# Calculated effective electron mass and refractive index across crystals that contain cadmium

The table below lists the effective electron mass and refractive index of 6 crystals that contain cadmium, all calculated with PBE in VASP.

```
crystal            electron mass (mₑ)  long-wavelength refractive index
Ba3CdF8 (Pm-3m)                 0.591                             1.569
CdSnF6 (R-3)                    0.536                             1.497
Sc2CdO4 (spinel)                0.356                             2.142
Mg2ZnCdO4 (P4mm)                0.236                             2.156
Mg2ZnCdS4 (I-42m)               0.211                             2.219
BeCd2SeS2 (P3m1)                0.142                             2.485
```

There is a general tendency for the effective electron mass to be smaller in crystals whose refractive index is higher. Exceptions exist. Take Ba3CdF8: its refractive index, 1.569, is higher than that of CdSnF6, 1.497. Yet its effective electron mass, 0.591 mₑ, is larger than that of CdSnF6, 0.536 mₑ. For effective electron mass, the extremes are Ba3CdF8 (0.591 mₑ), with the largest value, and BeCd2SeS2 (0.142 mₑ), with the smallest value.